# Electron affinity and minimum direct gap across films with (0001) faces

GPAW 26.7.0 calculations at the HSE06@PBE level gave the electron affinity and minimum direct gap of the 9 films with (0001) faces listed here. All calculations use structures relaxed earlier with PBEsol.

\begin{tabular}{lrrrr}
\hline
crystal & crystal structure & film & electron affinity (eV) & minimum direct gap (eV) \\
\hline
SiGe(0001) & R-3m & 19.2 Å, H-capped & 3.44 & 1.68 \\
C(0001) & P6\_3/mmc & 14.6 Å, H-capped & 0.71 & 2.97 \\
SnO2(0001) & P3\_121 & 12.5 Å & 5.54 & 3.14 \\
Y2O3(0001) & R-3c & 7.5 Å & 1.13 & 4.56 \\
GeO2(0001) & P3\_221 & 15.2 Å & 4.39 & 5.43 \\
SiO2(0001) & P3\_221 & 10.9 Å & 4.07 & 5.74 \\
Lu2O3(0001) & P-3m1 & 5.6 Å & 2.45 & 5.76 \\
Al2O3(0001) & R-3c & 17.4 Å & 1.31 & 6.59 \\
CO2(0001) & P3\_221 & 4.6 Å & 2.99 & 7.78 \\
\hline
\end{tabular}

The largest electron affinity belongs to SnO2(0001), the smallest to C(0001). Knowing the electron affinity of a crystal in this table says little about its minimum direct gap.